Let us work through a set of 13 films that contain phosphorus. Their electron affinity and ionisation energy were calculated with GPAW 26.7.0 at the MS2 level and are listed below. The structures used here were relaxed beforehand with PBEsol.

```
crystal          crystal structure                   film  electron affinity (eV)  ionisation energy (eV)
Ga3AsP2(100)                 I-4m2                  5.8 Å                     5.0                   5.379
SiP2(001)                     Pa-3                 11.4 Å                     5.0                   4.976
Al4GaP5(100)                   I-4                 17.3 Å                     4.6                   5.754
Ga2PN(11-20)                   R3m                  5.3 Å                     4.4                   5.376
GaAlP2(11-20)                  R3m                 11.6 Å                     4.4                   5.829
Ga3InP4(010)                    Cm                  9.8 Å                     4.3                   5.515
GaP(110)               zinc blende                 15.4 Å                     4.3                   5.571
GaIn3As2P2(010)                 Cm                 10.4 Å                     4.2                   5.223
Ga2AsP(110)                      –  8 Å, P at the surface                     4.1                   5.435
AlGaAsP(010)                Pmc2_1                 13.6 Å                     4.1                   5.412
Ga3SbAsP(11-20)               P3m1                  8.1 Å                     4.1                   5.051
Al2GaP3(11-20)                P3m1                  3.9 Å                     3.7                   6.179
K4ZnAsP(11-20)                 R3m                 11.3 Å                     2.0                   2.802
```

There is no obvious tendency linking ionisation energy and electron affinity among these crystals.